I computed the formation energy, band gap and mean nearest-neighbour distance for 6 crystals that contain iodine with WC, using Quantum ESPRESSO, and collect the results in the following table.

```
crystal           formation energy (eV/atom)  band gap (eV)  mean nearest-neighbour distance (Å)
CsBaI3 (Pnma)                        -1.8976           3.62                               3.4899
CsPbI3 (Pnma)                        -1.1966           2.36                               3.2946
NaAgIBr (R3m)                        -0.9179           1.80                               2.9295
TlAgI2 (I4/mcm)                      -0.5318           1.18                               3.0122
InTlAg2I4 (I422)                     -0.4869           0.71                               3.0078
InAgI2 (I4/mcm)                      -0.4427           0.36                               3.0029
```

In most cases, the crystal with the larger mean nearest-neighbour distance has the lower formation energy. I note an exception in InTlAg2I4 and NaAgIBr: InTlAg2I4 has the larger mean nearest-neighbour distance (3.0078 Å, against 2.9295 Å for NaAgIBr), while its formation energy of -0.4869 eV/atom is higher than the -0.9179 eV/atom of NaAgIBr. The mean nearest-neighbour distance ranges from 2.9295 Å for NaAgIBr up to 3.4899 Å for CsBaI3.